## Computed maximum atomic spin moment and gap between filled and empty levels for nitrogen-doped crystals

The table lists the maximum atomic spin moment and gap between filled and empty levels of 6 nitrogen-doped crystals, as calculated with HSE06@PBE in GPAW 26.7.0. Before these calculations, the structures were relaxed with PBEsol.

```
crystal,crystal structure,defect,max. spin moment of an atom (μB),gap between filled and empty levels (eV)
SiO2,P4_2/mnm,"N-doped, cell of 24 atoms",0.285,2.75
ZrSi3O8,C2,"N-doped, cell of 24 atoms",0.282,2.67
HfGeO4,I4_1/a,"N-doped, cell of 24 atoms",0.273,2.63
Al2O3,R-3c,"N-doped, cell of 40 atoms",0.267,2.87
AlGaO3,R32,"N-doped, cell of 40 atoms",0.264,2.54
MgZn3O4,Cm,"N-doped, −2.4% biaxial strain in the (11-20) plane, cell of 32 atoms",0.226,1.29
```

Where the maximum atomic spin moment is larger, the gap between filled and empty levels is usually larger too. One exception is given by N-doped ZrSi3O8 and N-doped Al2O3, with values of maximum atomic spin moment of 0.282 μB and 0.267 μB and values of gap between filled and empty levels of 2.67 eV and 2.87 eV. Here the crystal with the larger maximum atomic spin moment, N-doped ZrSi3O8, has the smaller gap between filled and empty levels.